For 7 crystals of two elements, the table gives the minimum direct gap and maximum atomic spin moment that VASP yields at the PBE level. The structures come from a prior relaxation with PBEsol. The mean atomic mass does not come from the calculations but follows from the formula.

```json
[
  {"crystal": "FeF2", "structure": "P4_2/mnm", "minimum direct gap (eV)": 0.4, "mean atomic mass (u)": 31.28, "max. spin moment of an atom (μB)": 3.591},
  {"crystal": "CoF2", "structure": "rutile", "minimum direct gap (eV)": 0.6, "mean atomic mass (u)": 32.31, "max. spin moment of an atom (μB)": 2.631},
  {"crystal": "NiF2", "structure": "rutile", "minimum direct gap (eV)": 1.4, "mean atomic mass (u)": 32.23, "max. spin moment of an atom (μB)": 1.615},
  {"crystal": "NiF2", "structure": "P4_2/mnm", "minimum direct gap (eV)": 1.4, "mean atomic mass (u)": 32.23, "max. spin moment of an atom (μB)": 1.616},
  {"crystal": "Cr2O3", "structure": "R-3c", "minimum direct gap (eV)": 1.6, "mean atomic mass (u)": 30.40, "max. spin moment of an atom (μB)": 2.563},
  {"crystal": "FeF3", "structure": "R-3c", "minimum direct gap (eV)": 1.6, "mean atomic mass (u)": 28.21, "max. spin moment of an atom (μB)": 4.027},
  {"crystal": "MnF2", "structure": "P4_2/mnm", "minimum direct gap (eV)": 2.3, "mean atomic mass (u)": 30.98, "max. spin moment of an atom (μB)": 4.534}
]
```

The minimum direct gap ranges from 0.4 eV for FeF2 to 2.3 eV for MnF2. Crystals with a larger minimum direct gap mostly have a lower mean atomic mass. An exception is NiF2 (rutile), whose minimum direct gap of 1.4 eV is larger than that of FeF2 (0.4 eV), while its mean atomic mass, 32.23 u, is higher than that of FeF2, 31.28 u.